### Defect formation energy, maximum shift of a host atom, density of states near the Fermi level and outward shift of the neighbours calculated for point defects in crystals that contain tantalum

Calculations with PBE, run in VASP, gave the defect formation energy, maximum shift of a host atom, density of states near the Fermi level and outward shift of the neighbours of 12 point defects in crystals that contain tantalum, which are listed in the table.

\begin{tabular}{lrrrrrr}
\hline
crystal & crystal structure & defect & defect formation energy (eV) & max. shift of a host atom (Å) & DOS within 0.4 eV of the Fermi level (states/eV per atom) & mean outward shift of neighbours (Å) \\
\hline
TaVO4 & Cmmm & V vacancy, cell of 23 atoms & 3.04 & 0.305 & 0.3 & 0.17 \\
ZrTaC2 & R-3m & Ta vacancy, cell of 27 atoms & 6.32 & 0.119 & 0.3 & 0.11 \\
Ta2Nb2CN3 & P3m1 & Ta vacancy (next to 6 N), cell of 31 atoms & 3.44 & 0.150 & 0.4 & 0.09 \\
TaNb2N3 & P-6m2 & Ta vacancy, cell of 23 atoms & 3.61 & 0.113 & 0.3 & 0.08 \\
TaNbN2 & P-3m1 & Ta vacancy, +1.2\% biaxial strain in the (0001) plane, cell of 31 atoms & 1.24 & 0.081 & 0.3 & 0.05 \\
Ta3Si4Ge2 & C2 & Ge-on-Ta antisite (10-fold site), cell of 27 atoms & 3.99 & 0.170 & 0.3 & 0.04 \\
TaAl3 & I4/mmm & Ta-on-Al antisite (site 2 of 2), cell of 36 atoms & 1.10 & 0.045 & 0.3 & 0.00 \\
Ta5Si3 & P6\_3/mcm & Si vacancy, cell of 31 atoms & 2.09 & 0.271 & 0.6 & 0.00 \\
TiTaAl3Ag & Amm2 & Ti-on-Ta antisite, cell of 36 atoms & -0.58 & 0.040 & 0.5 & -0.01 \\
Hf3TaSi8 & C222 & Si vacancy (next to 4 Hf, 9 Si and 1 Ta), cell of 23 atoms & 2.18 & 0.086 & 0.4 & -0.02 \\
TaCo6Mo & P4/mmm & Co vacancy (next to 8 Co and 4 Mo), cell of 31 atoms & 2.14 & 0.059 & 0.9 & -0.02 \\
TaWMoP3 & P3m1 & W-on-Ta antisite, cell of 24 atoms & 0.97 & 0.028 & 0.4 & -0.03 \\
\hline
\end{tabular}

- The largest maximum shift of a host atom in the table was found for the V vacancy in TaVO4 (0.305 Å), the smallest maximum shift of a host atom for the W-on-Ta antisite in TaWMoP3 (0.028 Å).
- Crystals with a larger maximum shift of a host atom mostly had a higher defect formation energy as well.
- The V vacancy in TaVO4 did not follow this tendency. Its maximum shift of a host atom was larger than that of the Ta vacancy in ZrTaC2 (0.305 Å against 0.119 Å), yet its defect formation energy was lower, at 3.04 eV against 6.32 eV.
- The Si vacancy in Ta5Si3 and the Ta vacancy in TaNb2N3 were a further exception: the Si vacancy in Ta5Si3 had the larger maximum shift of a host atom of the two (0.271 Å against 0.113 Å), yet its defect formation energy was lower than that of the Ta vacancy in TaNb2N3 (2.09 eV against 3.61 eV).